The following values of maximum gap near the Fermi level, defect formation energy and maximum shift of a host atom were computed for 10 point defects in crystals that contain lithium. All calculations were performed with PBE in Quantum ESPRESSO 7.5.

<table>
<tr><th>crystal</th><th>crystal structure</th><th>defect</th><th>max. gap near the Fermi level (eV)</th><th>defect formation energy (eV)</th><th>max. shift of a host atom (Å)</th></tr>
<tr><td>NaLiNb2O6</td><td>R3</td><td>Na interstitial, cell of 41 atoms</td><td>3.9</td><td>0.91</td><td>0.5</td></tr>
<tr><td>LiF</td><td>I4/mmm</td><td>H interstitial, +0.5% biaxial strain in the (001) plane, cell of 33 atoms</td><td>3.5</td><td>3.62</td><td>0.2</td></tr>
<tr><td>LiNbO3</td><td>R3c</td><td>H interstitial, cell of 41 atoms</td><td>3.2</td><td>1.02</td><td>0.3</td></tr>
<tr><td>Li3VO4</td><td>Pmn2_1</td><td>O vacancy (site 3 of 3), cell of 31 atoms</td><td>2.9</td><td>5.50</td><td>0.2</td></tr>
<tr><td>LiNbGeO5</td><td>Pnma</td><td>O vacancy (site 1 of 4), cell of 31 atoms</td><td>2.8</td><td>3.18</td><td>0.4</td></tr>
<tr><td>LiNbO2</td><td>P6_3/mmc</td><td>Li interstitial, +1% biaxial strain in the (0001) plane, cell of 33 atoms</td><td>1.6</td><td>2.60</td><td>0.3</td></tr>
<tr><td>LiIO3</td><td>P6_3</td><td>F interstitial, cell of 31 atoms</td><td>3.4</td><td>0.31</td><td>1.6</td></tr>
<tr><td>Li2ZrMoO6</td><td>R3</td><td>Mo-on-Zr antisite, cell of 40 atoms</td><td>2.2</td><td>4.63</td><td>0.2</td></tr>
<tr><td>SrLi2Nb2O7</td><td>Cmcm</td><td>H interstitial, cell of 25 atoms</td><td>2.1</td><td>0.73</td><td>0.4</td></tr>
<tr><td>NaLiTa2O4</td><td>P-3m1</td><td>Na-on-Li antisite, −0.8% biaxial strain in the (0001) plane, cell of 32 atoms</td><td>1.7</td><td>1.12</td><td>0.1</td></tr>
</table>

If the crystals are compared pairwise, the one with the higher defect formation energy mostly has the smaller maximum shift of a host atom. Exceptions do occur. For the H interstitial in LiF, a defect formation energy of 3.62 eV is found together with a maximum shift of a host atom of 0.2 Å, and for the Na-on-Li antisite in NaLiTa2O4, a defect formation energy of 1.12 eV together with a maximum shift of a host atom of 0.1 Å. Thus the H interstitial in LiF has the higher defect formation energy, but its maximum shift of a host atom is larger. A further exception is given by the O vacancy in LiNbGeO5 and the H interstitial in LiNbO3: the O vacancy in LiNbGeO5 has the higher defect formation energy (3.18 eV against 1.02 eV), yet its maximum shift of a host atom of 0.4 Å is larger than the 0.3 Å found for the H interstitial in LiNbO3. Each defect is neutral, and its energy is calculated for atoms exchanged with the pure elements.